# Calculated maximum atomic spin moment and surface energy of films with (0001) faces

For 11 films with (0001) faces, the maximum atomic spin moment and surface energy given here were calculated with PBE, using VASP.

| crystal | crystal structure | film | max. spin moment of an atom (μB) | surface energy (J/m²) |
|---|---|---|---|---|
| Co3Mo(0001) | P6_3/mmc | 6.1 Å | 0.9 | 2.60 |
| Fe3Re(0001) | P6_3/mmc | 4.0 Å | 0.9 | 2.74 |
| VSi2(0001) | P6_422 | 8.5 Å | 1.1 | 2.11 |
| TiNiO3(0001) | R-3 | 18.4 Å | 1.5 | 1.39 |
| CoCu2(0001) | P-3m1 | 12.7 Å | 1.6 | 1.39 |
| PrH3O3(0001) | P6_3/m | 3.7 Å | 1.9 | 0.25 |
| Mn3Ge(0001) | P6_3/mmc | 4.2 Å | 2.3 | 1.85 |
| VAlBi(0001) | P3_112 | 7.2 Å | 2.4 | 0.71 |
| MnZn3(0001) | P6_3/mmc | 4.3 Å | 3.4 | 0.96 |
| Fe2O3(0001) | R-3c | 8.9 Å | 3.5 | 1.13 |
| Gd(0001) | hcp | 5.8 Å | 7.0 | 0.83 |

The surface energy and the maximum atomic spin moment tend to move in opposite directions: a higher surface energy usually comes with a smaller maximum atomic spin moment. Fe2O3(0001) goes against this trend. Its surface energy is higher than that of PrH3O3(0001), 1.13 J/m² against 0.25 J/m². Yet its maximum atomic spin moment is larger, 3.5 μB against 1.9 μB.